### Density, Poisson's ratio and lattice parameter b of crystals of space group P2_1 that contain germanium

This data set holds 6 crystals of space group P2_1 that contain germanium with their density, Poisson's ratio and lattice parameter b, all calculated with r2SCAN using the unnamed code.

| crystal | density (g/cm³) | Poisson's ratio | b (Å) |
|---|---|---|---|
| Re2SiGe | 13.9 | 0.3385 | 4.83 |
| Ru2SiGe | 9.2 | 0.2877 | 4.78 |
| Co2SiGe | 8.1 | 0.2822 | 4.48 |
| Mn2SiGe | 6.9 | 0.2300 | 4.66 |
| GeSn | 6.1 | 0.1970 | 6.39 |
| SiGeN2O | 3.8 | 0.1868 | 4.98 |

Of all entries, Re2SiGe had the highest Poisson's ratio, at 0.3385, and SiGeN2O the lowest, at 0.1868. Sorted by density, the crystals stood in exactly the same order as when sorted by Poisson's ratio, without exception.